## Calculated volume per atom, Drude plasma energy and product of resistivity and mean free path of crystals of space group Fmmm that contain tungsten

In the following table, 8 crystals of space group Fmmm that contain tungsten are compared by their volume per atom, Drude plasma energy and product of resistivity and mean free path, as calculated with PBEsol in VASP 6.6.1.

| crystal | volume per atom (Å³) | Drude plasma energy (eV) | resistivity × mean free path (×10⁻¹⁶ Ω m²) |
|---|---|---|---|
| W2Mo | 15.609 | 7.7 | 7.38 |
| TiW2 | 15.687 | 6.9 | 6.14 |
| TiW4 | 15.701 | 6.5 | 8.16 |
| NbW4 | 16.005 | 6.9 | 9.11 |
| AgW2 | 16.027 | 6.4 | 7.76 |
| TaW4 | 16.039 | 6.9 | 9.38 |
| NbW2 | 16.203 | 7.4 | 8.28 |
| TaW2 | 16.242 | 7.2 | 8.82 |

A larger volume per atom tends to go with a larger product of resistivity and mean free path, although the relation is not strict. Compared with NbW4, NbW2 has a larger volume per atom (16.203 Å³ versus 16.005 Å³) but a smaller product of resistivity and mean free path (8.28 ×10⁻¹⁶ Ω m² versus 9.11 ×10⁻¹⁶ Ω m²), contrary to the general pattern. With almost equal volume per atom values of 15.687 Å³ and 15.701 Å³, TiW2 and TiW4 nevertheless show distinctly different product of resistivity and mean free path values, 6.14 ×10⁻¹⁶ Ω m² and 8.16 ×10⁻¹⁶ Ω m².